The lattice parameter c, shear modulus, density and bulk modulus of crystals of space group P1 that contain phosphorus

Below are 8 crystals of space group P1 that contain phosphorus with their lattice parameter c, shear modulus, density and bulk modulus. Every value comes from a PET-MAD-S 1.6+D3(BJ) calculation in UPET.

```json
[
  {"crystal": "Ga6In6Sb9As2P", "c (Å)": 9.77, "shear modulus (GPa)": 27, "density (g/cm³)": 5.60, "bulk modulus (GPa)": 50.5},
  {"crystal": "Al2Ga8Sb6As3P", "c (Å)": 9.33, "shear modulus (GPa)": 35, "density (g/cm³)": 5.17, "bulk modulus (GPa)": 58.9},
  {"crystal": "AlGa4Sb3AsP", "c (Å)": 9.30, "shear modulus (GPa)": 36, "density (g/cm³)": 5.09, "bulk modulus (GPa)": 59.9},
  {"crystal": "Al2Ga8Sb6AsP3", "c (Å)": 9.26, "shear modulus (GPa)": 37, "density (g/cm³)": 5.00, "bulk modulus (GPa)": 60.8},
  {"crystal": "AlGa3In2As3P3", "c (Å)": 8.95, "shear modulus (GPa)": 39, "density (g/cm³)": 4.74, "bulk modulus (GPa)": 69.4},
  {"crystal": "AlGa3In2AsP5", "c (Å)": 8.84, "shear modulus (GPa)": 41, "density (g/cm³)": 4.36, "bulk modulus (GPa)": 73.6},
  {"crystal": "AlGa6InAs4P4", "c (Å)": 7.91, "shear modulus (GPa)": 42, "density (g/cm³)": 4.67, "bulk modulus (GPa)": 71.6},
  {"crystal": "TaNbP2", "c (Å)": 7.42, "shear modulus (GPa)": 103, "density (g/cm³)": 8.95, "bulk modulus (GPa)": 172.6}
]
```

Of all entries, Ga6In6Sb9As2P shows the largest lattice parameter c and TaNbP2 the smallest lattice parameter c. Ranking the crystals by shear modulus reverses their ranking by lattice parameter c exactly.